The Debye temperature, volume per atom and bulk modulus given here for 17 crystals that contain germanium are computed values. They come from SevenNet-0 calculations carried out with SevenNet 0.13.0.

```
crystal            elastic Debye temperature (K)  volume per atom (Å³)  bulk modulus (GPa)
Na4GeO3 (Cc)                              339.22                 15.61               32.61
Si4GeSn3 (R3)                             207.38                 24.05               53.40
Si8Ge5C (R3m)                             373.68                 19.96               75.97
Ge3Sn3N8 (P-6)                            396.92                 14.91              119.20
Ge3Sn3N8 (Cc)                             420.94                 14.95              120.52
NiRuGe2 (P2_1)                            174.31                 13.97              132.93
In2SiGeO7 (Cm)                            434.53                 12.93              134.01
Mg2ZrGeO6 (R3)                            578.18                 11.01              138.59
Zr3Ge3N8 (R3)                             354.07                 14.03              144.40
HfTaSi2Ge2 (C2)                           312.62                 16.24              146.52
Hf3Ge3N8 (R3)                             324.78                 13.68              156.91
Rh2SiGe (Pmc2_1)                          301.49                 14.72              159.32
Mg2TiGeO6 (R3)                            642.19                 10.27              161.35
Co8Si3Ge5 (R3)                            400.80                 11.85              165.88
Si3Ge2SnN8 (Pm)                           569.89                 12.30              177.16
HfSiGePbO8 (Imm2)                         517.72                 11.08              189.66
ZrHfSiGeO8 (Pmmm)                         586.16                 11.12              213.92
```

In this table, the volume per atom mostly falls as the bulk modulus rises. A few crystals may depart from this. An example against the trend is HfTaSi2Ge2. Its bulk modulus of 146.52 GPa exceeds the 132.93 GPa of NiRuGe2. Its volume per atom of 16.24 Å³ is nonetheless larger than that of NiRuGe2, which is 13.97 Å³.

The calculations do not establish that each crystal can be made. Some of the crystals exist only on paper.